The table lists the formation energy and density of 10 crystals that contain zinc, which we calculate with PBEsol in the unnamed plane-wave code. The column for mean atomic mass follows directly from each formula and involves no calculation of the crystal.

| crystal | structure | mean atomic mass (u) | formation energy (eV/atom) | density (g/cm³) |
|---|---|---|---|---|
| MgZn4Se4S | R3m | 63.38 | −0.79 | 4.70 |
| Ca2ZnO3 | P-3m1 | 32.26 | −2.45 | 4.43 |
| Eu3Zn6AsP5 | P31m | 71.86 | −0.75 | 6.24 |
| Ca3ZnO4 | P4/mmm | 31.20 | −2.58 | 4.10 |
| ZnCdHg4S6 | Cm | 97.71 | −0.37 | 6.74 |
| YZn2 | cubic Laves | 73.22 | −0.36 | 6.65 |
| ZnPbS2 | P-4m2 | 84.17 | −0.47 | 5.41 |
| ZnHg3Te2S2 | Cm | 123.31 | −0.24 | 7.34 |
| ZnPb6S7 | R-3m | 109.50 | −0.53 | 7.54 |
| MgZnIn4O8 | F-43m | 48.35 | −1.75 | 6.30 |

A higher mean atomic mass tends to go with a higher formation energy in this set. ZnPb6S7 and YZn2 run against this tendency: ZnPb6S7 has the higher mean atomic mass of the two (109.50 u against 73.22 u), yet its formation energy, −0.53 eV/atom, is lower than that of YZn2, −0.36 eV/atom. Some of these crystals exist only on paper, and calculations like these do not reveal whether every one of them can be made.